We calculated the minimum direct gaps of 13 crystals of space group R-3m that contain sulfur with mBJ, using VASP. The table collects the results. All structures were first relaxed with PBEsol. The calculations here then started from them. Unlike the other columns, the mean atomic mass is taken from the formula alone.

| crystal | minimum direct gap (eV) | mean atomic mass (u) |
|---|---|---|
| Pb2TeS | 1.04 | 143.5 |
| Pb2SeS | 0.93 | 131.4 |
| RbYS2 | 3.92 | 59.6 |
| KBiS2 | 2.57 | 78.0 |
| SrCd4S5 | 2.27 | 69.8 |
| Mg2ZnCdS4 | 2.88 | 44.3 |
| Pb4SeS3 | 0.98 | 125.5 |
| Pb4Se3S | 0.87 | 137.2 |
| YTlS2 | 2.90 | 89.4 |
| NaSbS2 | 1.84 | 52.2 |
| KYS2 | 3.97 | 48.0 |
| NaBiS2 | 2.42 | 74.0 |
| RbBiS2 | 2.53 | 89.6 |

Crystals with a higher mean atomic mass mostly have a smaller minimum direct gap. Compare YTlS2 and NaSbS2. The mean atomic mass of YTlS2 is higher, 89.4 u against 52.2 u, but its minimum direct gap is larger: 2.90 eV against 1.84 eV.

NaBiS2 2.42 eV, KBiS2 2.57 eV, RbBiS2 2.53 eV. Going down the group, the minimum direct gap does not move in one direction throughout. The minimum direct gap ranges from 0.87 eV for Pb4Se3S up to 3.97 eV for KYS2.